For 8 crystals that contain aluminium, the volume per atom and density were computed with VASP using r2SCAN0. The values are collected in the table below. Only the mean atomic mass is independent of the calculations. It is obtained from the formula of each crystal.

| crystal | mean atomic mass (u) | volume per atom (Å³) | density (g/cm³) |
|---|---|---|---|
| AlInSbAs (P3m1) | 84.6 | 28.3 | 4.965 |
| Mg2Al3GaO8 (R-3m) | 23.4 | 9.5 | 4.097 |
| ScAlN2 (P-4m2) | 25.0 | 12.3 | 3.384 |
| Sc3AlN4 (P-43m) | 27.2 | 13.3 | 3.393 |
| AlN (zinc blende) | 20.5 | 10.3 | 3.319 |
| ScAl3N4 (P-43m) | 22.7 | 11.2 | 3.359 |
| AlInAsP (P3m1) | 61.9 | 23.8 | 4.319 |
| AlCuTe2 (I-42d) | 86.4 | 27.2 | 5.268 |

Within this set, AlInSbAs shows the largest volume per atom and Mg2Al3GaO8 the smallest. The table shows a general tendency for the mean atomic mass to rise with the volume per atom, even if individual crystals depart from it. Counter to this trend, the volume per atom of AlInSbAs (28.3 Å³) is larger than that of AlCuTe2 (27.2 Å³), and yet the mean atomic mass of AlInSbAs (84.6 u) is lower than that of AlCuTe2 (86.4 u). Taken together, the 4 crystals that contain nitrogen reach a mean volume per atom of 11.8 Å³. For the remaining crystals the mean is 22.2 Å³. It should be kept in mind that calculations like these cannot tell whether all of the crystals can be made. Several exist only on paper.